### A table of volume per atom and minimum direct gap for crystals that contain bismuth

This table brings together 10 crystals that contain bismuth and their volume per atom and minimum direct gap. The numbers come from LDA calculations run in GPAW. The mean atomic mass is not a result of the calculations. It follows directly from the formula. Keep in mind that LDA typically underestimates volumes a little, so the densities come out slightly high.

| crystal | structure | volume per atom (Å³) | mean atomic mass (u) | minimum direct gap (eV) |
|---|---|---|---|---|
| Cs2AgBiCl6 | Fm-3m | 28.810 | 79.54 | 2.6 |
| Ba2TaBiO6 | Fm-3m | 15.334 | 76.06 | 2.4 |
| Cs2AgBiBr6 | Fm-3m | 33.288 | 106.21 | 2.2 |
| BiSeCl | Pnma | 25.959 | 107.80 | 1.6 |
| Li3BiO4 | I-43m | 9.897 | 36.72 | 1.5 |
| ScBiTeSe2 | R3m | 26.619 | 107.90 | 1.4 |
| BiTeCl | P6_3mc | 30.699 | 124.01 | 1.0 |
| B3BiAs2 | P3m1 | 15.314 | 65.21 | 0.9 |
| Al2GaBiAs2 | I-4m2 | 24.996 | 80.42 | 0.3 |
| BiSbS3 | R3m | 23.545 | 85.38 | 0.2 |

Of all the crystals in the table, Cs2AgBiBr6 has the largest volume per atom at 33.288 Å³, while Li3BiO4 has the smallest volume per atom at 9.897 Å³. As a rule of thumb, the volume per atom tends to be larger where the mean atomic mass is higher. There are exceptions. BiSeCl goes against this: its mean atomic mass is higher than that of Cs2AgBiCl6 (107.80 u against 79.54 u), yet its volume per atom is smaller (25.959 Å³ against 28.810 Å³). Comparing ScBiTeSe2 with Cs2AgBiBr6 gives a further exception. Although ScBiTeSe2 has the higher mean atomic mass of the two (107.90 u versus 106.21 u), its volume per atom is smaller: 26.619 Å³ for ScBiTeSe2 and 33.288 Å³ for Cs2AgBiBr6. The mean volume per atom is 28.489 Å³ among the 3 crystals that contain chlorine, compared with 21.285 Å³ among the rest.